# Table of Young's modulus and bulk modulus for crystals that contain bismuth

The Young's modulus and bulk modulus of 13 crystals that contain bismuth are given below. These values come from calculations with PBEsol in GPAW.

```
crystal            Young's modulus (GPa)  bulk modulus (GPa)
BaPbBi2 (P4/mmm)                    49.5                42.8
BiO2 (fluorite)                    136.4               154.0
PtBi (CsCl type)                    62.6               130.3
Al2In2BiP3 (Amm2)                   77.4                63.0
PbBi (CsCl type)                    23.5                50.6
CaPbBi2 (P4/mmm)                    31.1                47.6
NiBi (NiAs type)                   117.8               107.4
Li6BiSb (Pmmn)                      59.6                32.2
Ga2BiAs (P3m1)                      66.9                52.6
BaMg2Bi2 (P-3m1)                    55.8                35.4
CaMg2Bi2 (P-3m1)                    59.8                38.6
Sr2BiSbO6 (C2/m)                   122.2               130.7
GaInBiAs (Pmm2)                     56.3                48.8
```

The bulk modulus ranges from 32.2 GPa for Li6BiSb to 154.0 GPa for BiO2. So BiO2 has the highest value, and Li6BiSb has the lowest. Next we compare the bulk modulus with the Young's modulus. Crystals with a higher bulk modulus mostly have a higher Young's modulus as well.

PbBi and Li6BiSb run against this tendency. Although PbBi has the higher bulk modulus (50.6 GPa, compared with 32.2 GPa for Li6BiSb), its Young's modulus of 23.5 GPa is lower than the 59.6 GPa of Li6BiSb. Two crystals can match in the bulk modulus and still differ in the Young's modulus. For PtBi and Sr2BiSbO6 the bulk moduli are 130.3 GPa and 130.7 GPa. The Young's moduli are 62.6 GPa and 122.2 GPa. A calculation like this cannot settle whether a crystal can be made. Several of the crystals here exist only on paper.